Calculations with PBE in VASP 6.6.1 gave the band gap, density and volume per atom of 7 crystals of space group Pmm2 that contain tellurium, which are collected in this table. The column of mean atomic mass was derived from the formulas alone.

```
crystal,band gap (eV),mean atomic mass (u),density (g/cm³),volume per atom (Å³)
Zn3CdTeS3,0.9,67,4.65,23.785
Mg2Cd2Te3Se,1.2,92,4.56,33.451
CsScTeSe,1.4,96,3.60,44.368
Cd4PTe2Br,0.3,102,4.99,33.912
RbLuTeSe,1.7,117,4.33,44.752
MgCdHg2Te4,0.2,131,6.03,36.081
CdPb3Te3S,0.5,144,5.64,42.284
```

No crystal in the table had a band gap above that of RbLuTeSe, which was 1.7 eV, or below that of MgCdHg2Te4, which was 0.2 eV. Where the density was higher, the band gap was usually smaller. RbLuTeSe and CsScTeSe went against this. With a density of 4.33 g/cm³, RbLuTeSe exceeded CsScTeSe, at 3.60 g/cm³, yet the band gap of RbLuTeSe was 1.7 eV and thus larger than the 1.4 eV of CsScTeSe.